A comparison of defect formation energy, maximum shift of a host atom and outward shift of the neighbours among point defects in crystals that contain nickel

The table below lists the defect formation energy, maximum shift of a host atom and outward shift of the neighbours of 6 point defects in crystals that contain nickel, all calculated with LDA in Quantum ESPRESSO.

```
crystal	crystal structure	defect	defect formation energy (eV)	max. shift of a host atom (Å)	mean outward shift of neighbours (Å)
ZrNi5	F-43m	Zr vacancy, cell of 23 atoms	6.16	0.025	-0.01
ScNiSb	half-Heusler	Sc-on-Ni antisite, cell of 24 atoms	4.46	0.244	0.16
Co3NiSi8	Pm-3m	Si-on-Co antisite, cell of 24 atoms	3.25	0.130	0.13
Ni	fcc	Ni vacancy, cell of 26 atoms	1.78	0.028	-0.03
NiSi2	fluorite	Ni vacancy, cell of 23 atoms	1.13	0.092	-0.09
Al4Ni2AgRu	P4/mmm	Ni-on-Ag antisite, cell of 32 atoms	-1.35	0.107	-0.11
```

The two ends of the range in outward shift of the neighbours are marked by the Sc-on-Ni antisite in ScNiSb, with 0.16 Å, and by the Ni-on-Ag antisite in Al4Ni2AgRu, with −0.11 Å. Sorting the crystals by outward shift of the neighbours reveals a general tendency for the defect formation energy to be higher where the outward shift of the neighbours is larger. The trend does not hold for every pair. For the Sc-on-Ni antisite in ScNiSb the outward shift of the neighbours is 0.16 Å, larger than the −0.01 Å of the Zr vacancy in ZrNi5, but the defect formation energy of the Sc-on-Ni antisite in ScNiSb is 4.46 eV, which is lower than the 6.16 eV found for the Zr vacancy in ZrNi5. All defects considered here are neutral. Their energies are given for atoms exchanged with the pure elements.